### Comparing formation energy, density and volume per atom in crystals of space group Pm

We calculated the formation energy, density and volume per atom of 7 crystals of space group Pm with LDA, using SIESTA 5.4.2. The results are shown in the table below. Unlike the other columns, the mean atomic mass needs no calculation of this kind. We can work it out from the formula alone.

```
crystal      mean atomic mass (u)  formation energy (eV/atom)  density (g/cm³)  volume per atom (Å³)
ZrHf3Se2S6                     81                       -1.76            6.401                  21.1
ZrTiTe2Se2                     92                       -1.06            6.244                  24.5
Hf3NiSi4                       88                       -0.65            9.530                  15.4
TiPt7Si5Ge3                   111                       -0.60           12.039                  15.3
Mo4Te5S3                       93                       -0.54            7.025                  22.0
Ni2Ir2SiGe3                    93                       -0.40           11.109                  14.0
Ag3Pd3Sn2                     110                       -0.29           11.191                  16.3
```

As a rule, crystals with a larger volume per atom have a lower density, though the rule does not hold in every case. One exception is given by TiPt7Si5Ge3 and Ni2Ir2SiGe3, with values of volume per atom of 15.3 Å³ and 14.0 Å³ and values of density of 12.039 g/cm³ and 11.109 g/cm³. Here the crystal with the larger volume per atom, TiPt7Si5Ge3, has the higher density. Density is the mean atomic mass divided by the volume per atom. For TiPt7Si5Ge3 the mean atomic mass is 111 u, while for Ni2Ir2SiGe3 it is 93 u. This difference in mass explains why TiPt7Si5Ge3 is denser than Ni2Ir2SiGe3, even with its larger volume per atom.